### Tabulated Young's modulus and minimum direct gap of crystals that contain tellurium

Listed below are 11 crystals that contain tellurium together with their Young's modulus and minimum direct gap. These values were obtained from r2SCAN calculations in the unnamed plane-wave code.

\begin{tabular}{lrrr}
\hline
crystal & structure & Young's modulus (GPa) & minimum direct gap (eV) \\
\hline
Mg3Te2Se & P3m1 & 39 & 2.5 \\
SrCaTe2 & P4/mmm & 59 & 2.1 \\
Al2CdTe4 & P-42m & 45 & 2.0 \\
Mg2Cd3Te5 & I-4m2 & 37 & 1.8 \\
MgZnCdTe3 & P3m1 & 43 & 1.6 \\
CdTe & R3m & 37 & 1.2 \\
FeRuTe4 & P2/m & 185 & 1.1 \\
FeTe2 & Pnnm & 189 & 0.9 \\
NaGaTe2 & I4/mcm & 20 & 0.7 \\
MgAg2SnTe3S & Cc & 36 & 0.4 \\
ZnHg2TeS2 & Imm2 & 50 & 0.2 \\
\hline
\end{tabular}

The largest minimum direct gap in the table belongs to Mg3Te2Se (2.5 eV). The smallest belongs to ZnHg2TeS2 (0.2 eV). The Young's modulus and the minimum direct gap of these crystals do not appear to be related in any clear way.